# Computed values: volume per atom and minimum direct gap of crystals of three elements

The table below lists the volume per atom and minimum direct gap of 11 crystals of three elements, all calculated with LAK in VASP.

| crystal | volume per atom (Å³) | minimum direct gap (eV) |
|---|---|---|
| MgGeN2 (R-3m) | 9.5 | 3.74 |
| Si2GeSn (P-4m2) | 25.1 | 0.80 |
| HfSnO4 (Cmmm) | 12.4 | 3.23 |
| KSbO3 (R-3) | 15.4 | 3.87 |
| GaAlAs2 (P3m1) | 23.7 | 1.61 |
| WMoO6 (P4mm) | 14.3 | 0.60 |
| NaTaO3 (Fd-3m) | 14.3 | 3.40 |
| ScGaN2 (R-3m) | 10.7 | 3.46 |
| MgCdS2 (R-3m) | 19.5 | 2.41 |
| TiPtSn (half-Heusler) | 20.4 | 1.67 |
| Al3BN4 (P3m1) | 9.4 | 5.10 |

As a general pattern, the volume per atom tends to be smaller where the minimum direct gap is larger. Some crystals may not follow it. Looking closely, KSbO3 and HfSnO4 do not fit the pattern. The minimum direct gap is 3.87 eV for KSbO3 and 3.23 eV for HfSnO4, while the volume per atom is 15.4 Å³ for KSbO3 and 12.4 Å³ for HfSnO4, so the volume per atom of KSbO3 is larger. Splitting the table into two groups helps. Those that contain nitrogen, 3 crystals in all, average 9.9 Å³ in volume per atom, compared with 18.1 Å³ for the rest.